9 crystals of space group P-3m1. Columns: density, band gap and volume per atom. Values calculated with vdW-DF-C09, run in SIESTA. The mean atomic mass needs no calculation and is given from the formula.

```
crystal      density (g/cm³)  band gap (eV)  mean atomic mass (u)  volume per atom (Å³)
BaAg2S2                6.021          0.976                  83.4                 23.01
Sc2GeSb2Te7            5.913          0.220                 108.3                 30.40
Sn3Te2Se               6.287          0.000                 115.1                 30.39
Al3Pt2                 9.635          0.000                  94.2                 16.24
ZrSnTe4                6.499          0.000                 120.1                 30.67
Sc2GeSb2S7             3.969          0.634                  52.5                 21.98
Zn2Al2S5               3.713          0.316                  38.3                 17.14
Sc2GeSb2Se7            5.290          0.481                  79.9                 25.08
Co2NiPdSn4             8.894          0.000                  94.7                 17.69
```

Down the group, band gap falls at each step: Sc2GeSb2S7 0.634 eV, Sc2GeSb2Se7 0.481 eV, Sc2GeSb2Te7 0.220 eV. Where the density is higher, the band gap is mostly smaller. Exception: BaAg2S2 has the higher density (6.021 g/cm³ vs 3.713 g/cm³ for Zn2Al2S5), but its band gap is larger (0.976 eV vs 0.316 eV). Density is almost the same for BaAg2S2 and Sc2GeSb2Te7, 6.021 g/cm³ and 5.913 g/cm³. Band gap differs clearly: 0.976 eV and 0.220 eV. The 3 crystals that contain sulfur average 0.642 eV in band gap. The others average 0.117 eV.